### Crystals that contain manganese and their bulk modulus and net spin moment per atom

The table lists the bulk modulus and net spin moment per atom of 7 crystals that contain manganese, calculated with PBE in VASP.

| crystal | bulk modulus (GPa) | net moment per atom (μB) |
|---|---|---|
| MnS (rock salt) | 53.03 | 2.23 |
| MnCoPdPt (P4mm) | 133.61 | 1.42 |
| MnInNi2 (Heusler) | 133.73 | 1.06 |
| Mn3PdN (Pm-3m) | 151.31 | 1.89 |
| HfMn (CsCl type) | 155.66 | 0.36 |
| MnSnO4 (Cmmm) | 193.31 | 0.50 |
| MnB2 (P6/mmm) | 263.77 | 0.60 |

The highest bulk modulus in the table belongs to MnB2, at 263.77 GPa, and the lowest bulk modulus to MnS, at 53.03 GPa. A larger net spin moment per atom generally goes with a lower bulk modulus, although not in every case. MnB2 and HfMn run against this tendency. MnB2 has the larger net spin moment per atom of the two (0.60 μB against 0.36 μB), yet its bulk modulus is higher (263.77 GPa against 155.66 GPa).